**Data set on crystals that contain tantalum: density and mean nearest-neighbour distance**

This section reports the density and mean nearest-neighbour distance of 18 crystals that contain tantalum. The values were calculated with SevenNet, using SevenNet-0. The mean atomic mass listed for each crystal is fixed by its formula rather than computed.

| crystal | structure | density (g/cm³) | mean atomic mass (u) | mean nearest-neighbour distance (Å) |
|---|---|---|---|---|
| TiTaO4 | Cmc2_1 | 6.258 | 48.80 | 1.931 |
| Y3TaO7 | Cmme | 6.378 | 50.88 | 2.154 |
| Ta2NbVO8 | C222 | 6.597 | 52.81 | 2.008 |
| ZrTaO4 | I4_1md | 7.321 | 56.03 | 2.052 |
| TaO2F | P4_2/mmc | 6.258 | 57.99 | 1.966 |
| Ba2ScTaO6 | Pmm2 | 6.837 | 59.66 | 2.177 |
| Ta2PdO6 | Cmmm | 8.375 | 62.70 | 1.988 |
| TaNb3C4 | Pm-3m | 9.258 | 63.46 | 2.250 |
| Ta3NbCr2N6 | P3 | 10.422 | 68.65 | 1.998 |
| Ba2LaTaO6 | C2/m | 6.912 | 69.05 | 2.204 |
| Ta3SnS6 | P6_3/mcm | 6.545 | 85.39 | 2.528 |
| TiTaCu2 | P-6m2 | 9.670 | 88.98 | 2.718 |
| TaN | P-62m | 14.019 | 97.48 | 2.101 |
| TaSbSe5 | Cmcm | 3.321 | 99.65 | 2.534 |
| Ta2Cu3Ag | P3m1 | 11.810 | 110.07 | 2.704 |
| Ta7Co6 | R-3m | 14.338 | 124.63 | 2.558 |
| Ta6In5 | P6_3/mmc | 12.217 | 150.89 | 2.838 |
| TaCuW2 | P4mm | 16.418 | 153.04 | 2.681 |

Of the crystals listed, TaCuW2 has the highest density, 16.418 g/cm³, and TaSbSe5 has the lowest density, 3.321 g/cm³. The densities roughly follow the mean atomic masses, with the higher densities found mostly among the crystals of higher mean atomic mass. Compare TaSbSe5 and ZrTaO4: the mean atomic mass is higher for TaSbSe5 (99.65 u against 56.03 u), whereas the density of TaSbSe5 is lower (3.321 g/cm³ against 7.321 g/cm³). This does not follow the tendency. TaSbSe5 is less dense than ZrTaO4 despite its heavier atoms. This follows from the larger volume per atom of TaSbSe5, 49.8 Å³ against 12.7 Å³. A mean density of 12.633 g/cm³ is obtained for the 3 crystals that contain copper, compared with 8.337 g/cm³ for the others.